### Reading a table of crystals of space group Imm2 that contain phosphorus: effective hole mass and electronic permittivity

We begin with a table of 8 crystals of space group Imm2 that contain phosphorus, giving the effective hole mass and electronic permittivity of each as calculated with PBEsol in the unnamed program.

| crystal | hole mass (mₑ) | electronic relative permittivity |
|---|---|---|
| Al2Ga2InP5 | 0.281 | 9.7 |
| Al2In3P5 | 0.235 | 9.8 |
| AlGaInP3 | 0.232 | 10.0 |
| Al3As2P | 0.271 | 9.1 |
| Al5As4P | 0.299 | 9.3 |
| Al3AsP2 | 0.308 | 8.7 |
| Al2GaAsP2 | 0.266 | 9.6 |
| Ga5AsP4 | 0.206 | 11.2 |

Crystals with a larger effective hole mass tend, on the whole, to have a lower electronic permittivity. Compare Al2Ga2InP5 with Al3As2P. The effective hole mass of Al2Ga2InP5 is larger (0.281 mₑ against 0.271 mₑ), while its electronic permittivity is higher (9.7 against 9.1). Splitting the table, the mean electronic permittivity is 10.1 for the 4 crystals that contain gallium and 9.2 for the remaining ones.